# Data on minimum direct gap and mean nearest-neighbour distance for crystals of four elements

The table lists minimum direct gap and mean nearest-neighbour distance for 9 crystals of four elements, calculated with vdW-DF3-opt2 in Quantum ESPRESSO. Mean atomic mass: obtained from the formula, not computed.

```
crystal	structure	minimum direct gap (eV)	mean nearest-neighbour distance (Å)	mean atomic mass (u)
Mg4ZnCdO6	P-3m1	2.18	2.140	31
KAs4ClO6	P6/mmm	3.16	2.086	39
KAs4BrO6	P6/mmm	3.02	2.091	43
Li2CdSnS4	I-42m	1.74	2.420	47
MgCu2SnS4	I-42m	0.17	2.342	50
MgCu2SnS4	I-4	0.23	2.340	50
BaCaLi2As2	P-3m1	0.88	2.811	57
Ca2AuBrO2	R-3m	2.87	2.275	65
BaCaLi2Sb2	P-3m1	0.72	2.989	72
```

A larger minimum direct gap mostly goes with a smaller mean nearest-neighbour distance in this set. An exception is Li2CdSnS4: its minimum direct gap is larger than that of MgCu2SnS4 (I-4) (1.74 eV against 0.23 eV), but its mean nearest-neighbour distance is larger (2.420 Å against 2.340 Å).